## Calculated Fermi velocity and density of states near the Fermi level for crystals of space group P3m1

For 6 crystals of space group P3m1 I computed the Fermi velocity and density of states near the Fermi level using BLYP as implemented in Quantum ESPRESSO 7.5. The values are collected below. Before these calculations I relaxed the structures with PBEsol. The column with mean atomic mass is taken from the formula, not from any calculation.

| crystal | mean Fermi velocity (×10⁵ m/s) | DOS within 0.2 eV of the Fermi level (states/eV per atom) | mean atomic mass (u) |
|---|---|---|---|
| MnCrSeS | 1.3 | 1.799 | 54.49 |
| CdSiCS | 2.8 | 0.426 | 46.14 |
| CdSiTeC | 3.2 | 0.275 | 70.03 |
| MnMoSeS | 3.4 | 0.761 | 65.48 |
| MnWSeS | 3.6 | 0.749 | 87.45 |
| MnBiSeS | 3.9 | 0.753 | 93.74 |

In this set the density of states near the Fermi level does not follow the mean atomic mass in any clear way. Of all entries, MnCrSeS comes out with the highest density of states near the Fermi level (1.799 states/eV per atom), while CdSiTeC has the lowest (0.275 states/eV per atom). I find the density of states near the Fermi level decreasing at every step of the series MnCrSeS 1.799 states/eV per atom, MnMoSeS 0.761 states/eV per atom, MnWSeS 0.749 states/eV per atom.